The table below lists the volume per atom, longitudinal speed of sound and Debye temperature of 12 crystals of space group Pm-3m, calculated with rigid-ion Morse in LAMMPS.

```
crystal      volume per atom (Å³)  longitudinal speed of sound (km/s)  elastic Debye temperature (K)
Sr3MgO4                    15.635                               5.594                         419.26
Ca3ZnO4                    12.810                               7.361                         591.11
MnZn3O4                     9.520                               6.631                         596.36
Ba7CaSn8O24                13.902                               6.290                         496.95
ZnNi3O4                     9.159                               7.104                         647.74
Ba3MgO4                    18.891                               4.375                         303.76
SrMg3O4                    11.977                               7.358                         611.74
MgNi3O4                     9.273                               7.530                         683.85
Sr3ZnO4                    15.646                               5.244                         393.70
CaZn3O4                    10.612                               6.782                         588.26
Mg3ZnO4                     9.409                               8.346                         753.97
BaMg3O4                    13.315                               6.204                         497.38
```

On the whole, the Debye temperature runs against the volume per atom, with a larger volume per atom usually accompanied by a lower Debye temperature. One case against the tendency: Mg3ZnO4, with a larger volume per atom than ZnNi3O4 (9.409 Å³ against 9.159 Å³), has a Debye temperature of 753.97 K, which is higher than the 647.74 K of ZnNi3O4. At 18.891 Å³, the volume per atom of Ba3MgO4 is the largest in the table, while ZnNi3O4 has the smallest, 9.159 Å³.